### Computed Debye temperature, elastic constant C33 and volume per atom across crystals that contain aluminium

Here are 7 crystals that contain aluminium, with their Debye temperature, elastic constant C33 and volume per atom as calculated with PBE+D3(BJ) using CP2K 2026.2. Calculations of this kind cannot tell whether all of these crystals can actually be made, and some of them exist only on paper.

```
crystal            elastic Debye temperature (K)  C33 (GPa)  volume per atom (Å³)
AlBAs2 (P-4m2)                               483      186.9                18.070
AlInP2 (R3m)                                 376      145.9                22.875
AlInB2Sb4 (P-4m2)                            286      119.1                24.648
AlGaSbAs (R3m)                               296      122.2                25.967
BaAlSi (P-6m2)                               354       79.4                27.044
InAlSb2 (P-4m2)                              231       67.8                32.176
AlGaIn2Sb4 (R3m)                             221       89.1                32.313
```

AlGaIn2Sb4 tops the list for volume per atom with 32.313 Å³, while AlBAs2 comes last with 18.070 Å³. By and large, the larger the volume per atom, the lower the elastic constant C33.

Not every pair fits. With a volume per atom of 25.967 Å³, AlGaSbAs is ahead of AlInB2Sb4 at 24.648 Å³, but its elastic constant C33 of 122.2 GPa is higher than the 119.1 GPa of AlInB2Sb4. For volume per atom, the 4 crystals that contain antimony average 28.776 Å³, against 22.663 Å³ for the others.